**Distance to the site's neighbours, change in volume per atom and maximum gap near the Fermi level computed for point defects in crystals that contain barium**

The following table gives calculated distance to the site's neighbours, change in volume per atom and maximum gap near the Fermi level for 15 point defects in crystals that contain barium. The calculations used r2SCAN and were carried out with VASP.

```
crystal	crystal structure	defect	mean distance to neighbours (Å)	change in volume (%)	max. gap near the Fermi level (eV)
BaSnP2O8	C2/m	25% Si	1.62	1.55	4.2
Ba2ZnGe2O7	P-42_1m	Al-doped, cell of 24 atoms	1.76	-0.45	3.6
BaNaHfNbO6	F-43m	Ta-doped, cell of 40 atoms	1.99	0.04	3.0
BaWO4	I4_1/a	Cl-doped, cell of 24 atoms	2.42	3.25	2.9
BaPS3	P2_1/c	25% Ge	2.27	2.19	2.6
BaSr2Ti3O9	P-3m1	Nb-doped, cell of 30 atoms	1.99	1.68	2.4
Ba3Zr2O7	I4/mmm	P-doped, cell of 24 atoms	2.68	5.36	2.1
BaHf2SnO6	Pmm2	16.7% F	2.17	1.14	2.0
BaTe	CsCl type	Br-doped, cell of 32 atoms	3.72	-0.88	1.3
Ba2ZrHfO6	P4/mmm	V-doped, cell of 40 atoms	2.00	-1.56	1.3
BaSi6N8O	Imm2	V-doped, cell of 32 atoms	1.82	2.23	1.3
Ba2SrSn3O9	P-3m1	Cl-doped, cell of 30 atoms	2.53	6.18	0.9
BaSrCa2Sb2O	I4mm	As-doped, cell of 35 atoms	2.76	4.08	0.9
BaTiSe3	P3m1	5.56% As	3.06	-0.09	0.6
BaAgAs	P6_3/mmc	Se-doped, cell of 24 atoms	2.83	0.62	0.3
```

Crystals with a larger maximum gap near the Fermi level tend to have a smaller distance to the site's neighbours, although the relation is not strict. Cl-doped BaWO4 and V-doped BaSi6N8O run against the tendency: with a maximum gap near the Fermi level of 2.9 eV against 1.3 eV, Cl-doped BaWO4 has the larger maximum gap near the Fermi level, whereas its distance to the site's neighbours, 2.42 Å against 1.82 Å, is larger. Of the crystals listed, 11 contain oxygen. Their mean maximum gap near the Fermi level is 2.2 eV, against 1.2 eV for the remainder.